### Aluminium-doped crystals: distance to the site's neighbours, substitution energy and maximum gap near the Fermi level

We calculated the distance to the site's neighbours, substitution energy and maximum gap near the Fermi level of 16 aluminium-doped crystals with PBE, using GPAW 26.7.0, and collected the results in the table below.

\begin{tabular}{lrrrrr}
\hline
crystal & crystal structure & defect & mean distance to neighbours (Å) & substitution energy (eV) & max. gap near the Fermi level (eV) \\
\hline
SiO2 & P3\_121 & Al-doped, cell of 27 atoms & 1.75 & 2.213 & 5.3 \\
BN & wurtzite & Al-doped, cell of 48 atoms & 1.78 & 2.235 & 5.2 \\
Si3Ge3N8 & Pm & Al-doped, cell of 28 atoms & 1.84 & -1.204 & 3.1 \\
SiC & P6\_3mc & Al-doped, cell of 32 atoms & 1.99 & 1.616 & 2.0 \\
ZnSnBr6 & – & Al-doped, sheet, cell of 32 atoms & 2.52 & -0.247 & 1.9 \\
HfGeSn2O8 & Immm & Al-doped, cell of 24 atoms & 1.98 & -1.176 & 1.6 \\
Ge3N4 & I-43d & Al-doped, cell of 28 atoms & 1.88 & -1.457 & 1.5 \\
SiSnC2 & R3m & Al-doped, cell of 28 atoms & 2.09 & 0.572 & 1.1 \\
Si4Ge & Cm & Al-doped, cell of 30 atoms & 2.46 & 0.699 & 0.6 \\
ZnCdSeS & R3m & Al-doped, cell of 28 atoms & 2.38 & 0.387 & 0.5 \\
Si5Ge3 & Cm & Al-doped, cell of 32 atoms & 2.45 & 0.633 & 0.5 \\
Si7Ge5 & P3m1 & Al-doped, cell of 36 atoms & 2.47 & 0.461 & 0.5 \\
Si7Ge3 & Imm2 & Al-doped, cell of 30 atoms & 2.44 & 0.619 & 0.5 \\
SiGe & Cm & Al-doped, cell of 24 atoms & 2.46 & 0.548 & 0.4 \\
Si5Ge & P-3m1 & Al-doped, cell of 48 atoms & 2.43 & 0.730 & 0.3 \\
Si5Ge7 & P3m1 & Al-doped, cell of 36 atoms & 2.48 & 0.241 & 0.2 \\
\hline
\end{tabular}

Broadly speaking, the crystals whose distance to the site's neighbours is larger are the ones whose maximum gap near the Fermi level is smaller. One exception is Al-doped ZnSnBr6 compared with Al-doped Si5Ge: Al-doped ZnSnBr6 has the larger distance to the site's neighbours of the two (2.52 Å against 2.43 Å), yet its maximum gap near the Fermi level is larger (1.9 eV against 0.3 eV).

The largest maximum gap near the Fermi level in the table belongs to Al-doped SiO2 (5.3 eV), and the smallest to Al-doped Si5Ge7 (0.2 eV). If we take only the 3 crystals that contain nitrogen, the mean maximum gap near the Fermi level is 3.3 eV. For the rest it is 1.2 eV.

The energies below are for neutral defects, with the pure elements as the reference for atoms added or removed.